Work function and density of states near the Fermi level for a set of films that contain cobalt

The work function and density of states near the Fermi level of 13 films that contain cobalt were obtained from HSE06 calculations run in the unnamed plane-wave code, and the results are tabulated here. The calculations used structures previously relaxed with r2SCAN.

```
crystal             crystal structure    film  work function (eV)  DOS within 0.2 eV of the Fermi level (states/eV per atom)
TaAlCo2(110)                  Heusler   4.2 Å               4.811                                                      0.218
Ti2CoNi2Si4(11-20)               P3m1   5.8 Å               4.431                                                      0.263
CoS(10-10)                  NiAs type   5.7 Å               5.574                                                      0.282
Al4GaCo5(110)                  P4/mmm   6.0 Å               4.696                                                      0.362
ZrCoBC(100)                    P4/nmm   5.0 Å               4.290                                                      0.395
Al4CoIr2(0001)                   R-3m  19.9 Å               4.497                                                      0.421
CoPt3(111)                 Cu3Au type   8.8 Å               5.189                                                      0.513
Al5Co4Ru(110)                  P4/mmm   8.1 Å               4.746                                                      0.364
Al5CoRu4(110)                  P4/mmm   4.2 Å               4.702                                                      0.393
HfCo4Ge6(001)                   I-42m  12.8 Å               5.096                                                      0.291
Ta8Co(110)                     I4/mmm  20.3 Å               4.974                                                      0.701
Fe2Co3Ge(10-10)                 P-3m1  10.3 Å               4.281                                                      0.159
Ta5CoMo4(110)                  P4/mmm   9.0 Å               4.786                                                      0.622
```

- The density of states near the Fermi level ranged from 0.159 states/eV per atom for Fe2Co3Ge(10-10) to 0.701 states/eV per atom for Ta8Co(110).
- Within this table, no clear connection was found between the work function of a crystal and its density of states near the Fermi level.
- Splitting the table into the 3 crystals that contain tantalum and the rest gave mean densities of states near the Fermi level of 0.514 states/eV per atom and 0.344 states/eV per atom.